# Comparing change in volume per atom and distance to the site's neighbours across point defects in crystals that contain nitrogen

Below, the table shows the change in volume per atom and distance to the site's neighbours of 8 point defects in crystals that contain nitrogen, as we calculate them with optPBE-vdW in VASP 6.6.1.

```
crystal    crystal structure                      defect  change in volume (%)  mean distance to neighbours (Å)
BN               zinc blende  Pb-doped, cell of 54 atoms                 6.789                           2.0110
Ta4N5                   I4/m  As-doped, cell of 36 atoms                 3.855                           2.4323
Si3N4                   P31c  Pt-doped, cell of 28 atoms                 3.057                           2.0216
MoN                 P6_3/mmc   F-doped, cell of 32 atoms                 2.050                           2.3860
Ti2GaN              P6_3/mmc                       25% C                 1.379                           2.1064
Ta4Nb4CN3               P3m1  Sb-doped, cell of 48 atoms                 1.217                           2.7174
Al6C3N2                 R-3m  Ga-doped, cell of 44 atoms                 0.330                           1.9508
HfN                rock salt  Cu-doped, cell of 54 atoms                -0.073                           2.3591
```

Of all the crystals here, Sb-doped Ta4Nb4CN3 shows the largest distance to the site's neighbours, at 2.7174 Å, while Ga-doped Al6C3N2 shows the smallest distance to the site's neighbours, at 1.9508 Å. Sorting the crystals by distance to the site's neighbours does not bring the change in volume per atom into any clear order. The distance to the site's neighbours is almost the same for Pb-doped BN (2.0110 Å) and Pt-doped Si3N4 (2.0216 Å). Their changes in volume per atom, 6.789 % and 3.057 %, are clearly different.